Calculations with PBE, carried out in VASP, give the volume per atom and density of the 10 crystals that contain indium listed below. The mean atomic mass in the table is not a result of the calculations but follows from the formula.

| crystal | structure | mean atomic mass (u) | volume per atom (Å³) | density (g/cm³) |
|---|---|---|---|---|
| InCdI3 | cubic perovskite | 121.6 | 42.54 | 4.75 |
| InSb | I4/mmm | 118.3 | 29.86 | 6.58 |
| In4Ru | P6/mmm | 112.1 | 24.10 | 7.72 |
| AlIn3Sb4 | I-42m | 107.3 | 34.75 | 5.13 |
| InBiSe4 | F-43m | 106.6 | 24.76 | 7.15 |
| ScIn3Rh | P6/mmm | 98.5 | 27.82 | 5.88 |
| In3P | Cmmm | 93.9 | 24.40 | 6.39 |
| NaInCd | P-6m2 | 83.4 | 25.96 | 5.34 |
| In3GeO2 | P6mm | 74.8 | 19.95 | 6.23 |
| Ga3InP4 | Cmmm | 56.0 | 18.22 | 5.10 |

In most cases, a crystal with a larger volume per atom also has a higher mean atomic mass. For ScIn3Rh and In4Ru the tendency does not hold. With 27.82 Å³, the volume per atom of ScIn3Rh is larger than the 24.10 Å³ of In4Ru, yet its mean atomic mass, 98.5 u, is lower than 112.1 u. Among these crystals, the largest volume per atom belongs to InCdI3 (42.54 Å³) and the smallest volume per atom to Ga3InP4 (18.22 Å³).